The table lists the volume per atom, density and formation energy of 10 crystals of three elements, as calculated with PBEsol in VASP. The mean atomic masses are obtained from the formulas, not from the calculations.

```
crystal,structure,volume per atom (Å³),density (g/cm³),formation energy (eV/atom),mean atomic mass (u)
Ca3SiO,Imma,20.3,2.69,-1.55,32.86
Si6PbC7,R3m,11.3,4.82,0.11,32.84
Ti3Al5Co4,Pm,13.2,5.39,-0.38,42.85
MnBeN2,P6_3/mmc,7.0,5.43,-0.48,22.99
Y2CO,R-3m,14.9,5.74,-1.83,51.46
Ag3IBr2,I4/mmm,24.2,6.97,-0.35,101.72
NbVN2,P321,10.2,6.98,-1.26,42.97
BaPd2As2,C2/m,20.8,7.99,-0.77,100.00
In2PdSn2,I4mm,22.7,8.39,-0.19,114.70
Al2Cu4Pt,R3m,13.2,9.07,-0.06,71.89
```

The volume per atom is largest for Ag3IBr2, at 24.2 Å³, and smallest for MnBeN2, at 7.0 Å³. In most cases, the crystals with a higher mean atomic mass are also those with a larger volume per atom.

One exception concerns Al2Cu4Pt and Ca3SiO. The mean atomic mass is higher for Al2Cu4Pt (71.89 u) than for Ca3SiO (32.86 u), while the volume per atom of Al2Cu4Pt, at 13.2 Å³, is smaller than that of Ca3SiO, at 20.3 Å³. For Ca3SiO and Si6PbC7, the mean atomic mass is nearly equal (32.86 u and 32.84 u), while the volume per atom differs markedly (20.3 Å³ and 11.3 Å³).